**Mean nearest-neighbour distance, effective electron mass and in-plane Young's modulus of sheets that contain tin**

Using PBEsol in VASP, we computed the mean nearest-neighbour distance, effective electron mass and in-plane Young's modulus of 10 sheets that contain tin. The table summarizes what came out.

| crystal | mean nearest-neighbour distance (Å) | electron mass (mₑ) | in-plane Young's modulus (N/m) |
|---|---|---|---|
| SnIBr | 3.0403 | 0.277 | 15 |
| SnBiSbTe4 | 3.0593 | 0.095 | 71 |
| SnBi2Te4 | 3.0799 | 0.095 | 69 |
| ZnSnSe2 | 2.5138 | 0.279 | 50 |
| SnSb2Te4 | 3.0394 | 0.095 | 78 |
| ZrSnS4 | 2.5468 | 0.717 | 60 |
| GeSnTe2 | 2.7955 | 0.116 | 41 |
| SnTe | 2.8853 | 0.074 | 51 |
| GeSnSe2S2 | 2.4967 | 0.333 | 70 |
| CdSnSe2 | 2.6252 | 0.308 | 28 |

- The table shows an inverse tendency between effective electron mass and mean nearest-neighbour distance. A larger effective electron mass mostly comes with a smaller mean nearest-neighbour distance.
- When SnIBr and SnTe are compared, the tendency is reversed: SnIBr has the larger effective electron mass, 0.277 mₑ against 0.074 mₑ, yet its mean nearest-neighbour distance is larger, 3.0403 Å against 2.8853 Å.
- Group the rows into the 5 crystals that contain tellurium and the rest. The first group has a mean effective electron mass of 0.095 mₑ, the second a mean of 0.383 mₑ.
- Of the crystals listed, ZrSnS4 has the largest effective electron mass (0.717 mₑ) and SnTe has the smallest effective electron mass (0.074 mₑ).